Computed effective electron mass, effective hole mass and minimum direct gap of crystals of two elements

For 9 crystals of two elements, I calculated the effective electron mass, effective hole mass and minimum direct gap with PBE in FLEUR, and the results are in the table below. The crystal structures were relaxed with r2SCAN before these calculations.

```
crystal    structure  electron mass (mₑ)  hole mass (mₑ)  minimum direct gap (eV)
RbBr       rock salt               0.381            1.46                      4.3
KBr        rock salt               0.383            1.36                      4.4
LiBr       rock salt               0.349            1.07                      5.0
NaBr       rock salt               0.317            0.99                      4.2
HfO2        fluorite               0.825            0.68                      3.8
TlCl       rock salt               0.352            0.47                      2.4
GaN      zinc blende               0.161            0.35                      1.8
GaAs        wurtzite               0.031            0.09                      0.5
GaAs     zinc blende               0.028            0.07                      0.5
```

Crystals with a larger effective hole mass mostly have a larger effective electron mass as well, though not in every case. Against this, RbBr has a larger effective hole mass than HfO2 (1.46 mₑ against 0.68 mₑ), while its effective electron mass is smaller: 0.381 mₑ against 0.825 mₑ. Taking the 3 crystals that contain gallium, the mean effective electron mass is 0.073 mₑ, against 0.434 mₑ for the rest. The series LiBr 0.349 mₑ, NaBr 0.317 mₑ, KBr 0.383 mₑ, RbBr 0.381 mₑ replaces one element by the next one down its group, and the effective electron mass goes up at some steps and down at others.